**Crystals of space group P4/mmm compared by minimum direct gap and mean nearest-neighbour distance**

For 12 crystals of space group P4/mmm we calculated the minimum direct gap and mean nearest-neighbour distance with r2SCAN, using GPAW 26.7.0. The results are collected in the table below. The mean atomic mass is listed for reference only. It is taken from the formula and was not calculated.

| crystal | mean atomic mass (u) | minimum direct gap (eV) | mean nearest-neighbour distance (Å) |
|---|---|---|---|
| SnPbTe2 | 145 | 0.193 | 3.223 |
| CsPbBr2Cl | 107 | 2.035 | 3.142 |
| CsRbH2 | 55 | 2.488 | 3.106 |
| RbGeIBr2 | 89 | 0.352 | 3.015 |
| KNaCl2 | 33 | 5.515 | 3.001 |
| HfPbSO2 | 90 | 1.808 | 2.332 |
| YNbPb2O6 | 69 | 1.522 | 2.186 |
| NaTi2BiO6 | 42 | 2.758 | 2.081 |
| LaYAl2O6 | 38 | 4.063 | 2.013 |
| ZrAl2PbO6 | 45 | 3.039 | 1.990 |
| ScH2F | 16 | 2.674 | 1.955 |
| NbO2F | 36 | 2.454 | 1.948 |

The mean nearest-neighbour distance spans a range from 1.948 Å for NbO2F up to 3.223 Å for SnPbTe2. Sorting by mean atomic mass and by mean nearest-neighbour distance gives broadly similar orders, since crystals with a higher mean atomic mass tend to have a larger mean nearest-neighbour distance. A counterexample: ZrAl2PbO6 (mean atomic mass 45 u, mean nearest-neighbour distance 1.990 Å) and KNaCl2 (mean atomic mass 33 u, mean nearest-neighbour distance 3.001 Å). The mean atomic mass of ZrAl2PbO6 is higher, yet its mean nearest-neighbour distance is smaller.